The table lists the net spin moment per atom, formation energy and volume per atom of 9 crystals that contain lead, calculated with r2SCAN in the unnamed plane-wave code.

\begin{tabular}{lrrr}
\hline
crystal & net moment per atom (μB) & formation energy (eV/atom) & volume per atom (Å³) \\
\hline
MnPbO2 (Cmcm) & 0.8 & -1.397 & 17.8 \\
NbRuPb2O6 (P4/mmm) & 0.1 & -1.747 & 12.9 \\
ZrRu2Pb3O9 (Cmmm) & 0.3 & -1.634 & 13.0 \\
VPbO2 (R-3m) & 0.5 & -1.840 & 14.5 \\
TiNi4PbO8 (F-43m) & 0.6 & -1.588 & 11.0 \\
TaFePb2O6 (I4/m) & 0.5 & -2.015 & 12.8 \\
FeCo2Pb (Heusler) & 1.5 & 0.275 & 14.0 \\
Fe2CoPb (F-43m) & 1.7 & 0.380 & 14.2 \\
MnPbPF (P4/nmm) & 0.8 & -1.076 & 18.1 \\
\hline
\end{tabular}

On the whole, the formation energy and the net spin moment per atom rise together: where the formation energy is higher, the net spin moment per atom is mostly larger too. NbRuPb2O6 and TaFePb2O6 go against this tendency. The formation energy of NbRuPb2O6 is higher (-1.747 eV/atom against -2.015 eV/atom), while its net spin moment per atom is smaller: 0.1 μB against 0.5 μB. On average, the net spin moment per atom is 0.5 μB for the 6 crystals that contain oxygen and 1.3 μB for the rest.